### Net spin moments per atom for a set of crystals that contain iron

The table lists the net spin moments per atom of 15 crystals that contain iron, calculated with LDA in GPAW 26.7.0. Structural relaxation had been carried out beforehand with PBE. Unlike the other columns, the mean atomic mass is not calculated but taken from the formula.

```
crystal       structure  net moment per atom (μB)  mean atomic mass (u)
Fe4Co2AgAu         Pmmm                       1.7                    81
HfFe            WC type                       0.0                   117
KHf2FeO6           Amm2                       0.5                    55
TaFeS4             Cmmm                       0.0                    61
Fe2CuAuBi2        P-4m2                       0.8                   132
Fe2Ni3Pd2Pt        Pmm2                       1.1                    87
FePd3        Cu3Au type                       1.1                    94
FeNi3        Cu3Au type                       1.2                    58
FeCoNi             P2/m                       1.6                    58
FeMo          CsCl type                       0.9                    76
LaFeBi2O6            R3                       0.5                    71
Ti4Ga2FeCo5        Amm2                       0.1                    57
FeCo2Ge         Heusler                       1.3                    62
Ti2GaFe3       P6_3/mmc                       0.5                    55
FeCo2             P-6m2                       1.7                    58
```

The values show no clear connection between mean atomic mass and net spin moment per atom. TaFeS4 and FeCo2Ge differ little in mean atomic mass (61 u against 62 u) but clearly in net spin moment per atom (0.0 μB against 1.3 μB). For the 5 crystals that contain cobalt, the mean net spin moment per atom is 1.3 μB. The rest have a mean of 0.7 μB.